# Reading a table of crystals that contain sodium: band gap, electronic permittivity and static permittivity

Consider the following 10 crystals that contain sodium. Their band gap, electronic permittivity and static permittivity were calculated using VASP at the PBEsol level, and the results are given in the table.

| crystal | structure | band gap (eV) | electronic relative permittivity | static relative permittivity |
|---|---|---|---|---|
| Na3LiBr4 | P-43m | 4.2 | 2.462 | 4 |
| NaAlO2 | P4_12_12 | 3.6 | 2.630 | 6 |
| NaAgF2 | R-3m | 1.3 | 2.963 | 9 |
| Na4H3Cl | Pm-3m | 3.2 | 3.019 | 28 |
| Na2SnO3 | Cmcm | 2.0 | 3.256 | 13 |
| Na2PdH4 | I4/mmm | 2.1 | 3.647 | 7 |
| NaAgCl2 | Pmmn | 2.1 | 3.684 | 9 |
| NaLuS2 | R-3m | 2.1 | 5.509 | 13 |
| Na2PtS2 | Immm | 0.6 | 6.636 | 14 |
| NaTaN2 | R-3m | 1.2 | 8.992 | 393 |

The electronic permittivity and the band gap broadly move in opposite directions: the crystals with a higher electronic permittivity are, for the most part, those with a smaller band gap. Compare Na2PdH4 with NaAgF2: Na2PdH4 has the higher electronic permittivity, 3.647 as against 2.963, and yet its band gap (2.1 eV) is larger than that of NaAgF2 (1.3 eV). Likewise, NaAgCl2 has a higher electronic permittivity than Na2SnO3 (3.684 and 3.256 respectively), while its band gap is larger (2.1 eV and 2.0 eV). At one end of the range of band gaps stands Na3LiBr4, with 4.2 eV. At the other end is Na2PtS2, with 0.6 eV.